# Density, mean nearest-neighbour distance and maximum zone-centre phonon frequency without LO shift for a set of crystals that contain lead

Listed are 9 crystals that contain lead together with their density, mean nearest-neighbour distance and maximum zone-centre phonon frequency without LO shift. The numbers come from calculations with MACE-MPA-0, run in MACE 0.3.16.

```
crystal              density (g/cm³)  mean nearest-neighbour distance (Å)  max. phonon at Γ, no LO shift (cm⁻¹)
CsSnPbI5 (Fmmm)                  5.1                                3.188                                 131.5
Si3Sn4Pb9 (P3m1)                 7.0                                2.818                                 265.1
Si4Ge5Pb (R3m)                   4.8                                2.451                                 395.7
K2TiPbO4 (I-4m2)                 5.1                                2.259                                 616.1
HfSnPb3O7 (I4mm)                 9.3                                2.181                                 657.6
ZrSnPb2O6 (Cm)                   8.1                                2.122                                 697.7
Sr2TiPbO6 (I4/m)                 6.4                                2.127                                 703.6
Hf3SnPb2O9 (P4/mmm)              9.4                                2.246                                 745.6
LaVPb2O6 (Pmm2)                  6.7                                2.040                                 901.4
```

Crystals with a larger mean nearest-neighbour distance tend to have a lower maximum zone-centre phonon frequency without LO shift, though the trend has exceptions. Hf3SnPb2O9 runs against this trend. Its mean nearest-neighbour distance is larger than that of ZrSnPb2O6 (2.246 Å against 2.122 Å), yet its maximum zone-centre phonon frequency without LO shift is higher (745.6 cm⁻¹ against 697.7 cm⁻¹). Of all entries, LaVPb2O6 has the highest maximum zone-centre phonon frequency without LO shift (901.4 cm⁻¹) and CsSnPbI5 has the lowest maximum zone-centre phonon frequency without LO shift (131.5 cm⁻¹).

Whether a crystal in this list can be made is a separate question that such calculations do not answer, and some exist only on paper.